## Calculated values of volume per atom and density across crystals of three elements

Below we give the volume per atom and density for 11 crystals of three elements, as calculated with LDA in VASP. Unlike the other columns, the mean atomic mass is not a calculated result. It follows from the formula alone.

| crystal | structure | mean atomic mass (u) | volume per atom (Å³) | density (g/cm³) |
|---|---|---|---|---|
| Si4Ge3C | P-43m | 42.78 | 17.79 | 3.992 |
| BaInH3 | cubic perovskite | 51.03 | 14.72 | 5.756 |
| MgSn2O4 | R3m | 46.53 | 13.42 | 5.756 |
| CoNi3Si8 | Pmmm | 38.31 | 12.60 | 5.049 |
| TaAlFe2 | Heusler | 79.91 | 12.22 | 10.854 |
| ZrHfO4 | P2_1 | 55.62 | 11.21 | 8.239 |
| ZrTa3C4 | Pmmm | 85.26 | 11.19 | 12.649 |
| TaNbN2 | Cm | 75.47 | 11.07 | 11.318 |
| Co2SiGe | P2_1 | 54.65 | 11.05 | 8.210 |
| Ta5VN6 | P-6 | 86.64 | 10.74 | 13.402 |
| IrRuO4 | I4_1md | 59.55 | 10.25 | 9.648 |

The volume per atom and the density run in opposite directions: where the volume per atom is larger, the density is usually lower. One exception is TaAlFe2: its volume per atom is larger than that of Co2SiGe (12.22 Å³ against 11.05 Å³), yet its density is higher (10.854 g/cm³ against 8.210 g/cm³). The higher density of TaAlFe2 compared with Co2SiGe, despite its larger volume per atom, follows from its heavier atoms: the mean atomic mass is 79.91 u for TaAlFe2 and 54.65 u for Co2SiGe. Density is mean atomic mass over volume per atom. With 17.79 Å³, Si4Ge3C reaches the largest volume per atom of the set. IrRuO4 marks the other end with 10.25 Å³. For the 3 entries that contain silicon, the average volume per atom comes to 13.81 Å³, while the remaining entries average 11.85 Å³.

Measured volumes are usually slightly larger than those from LDA, and measured densities accordingly slightly lower.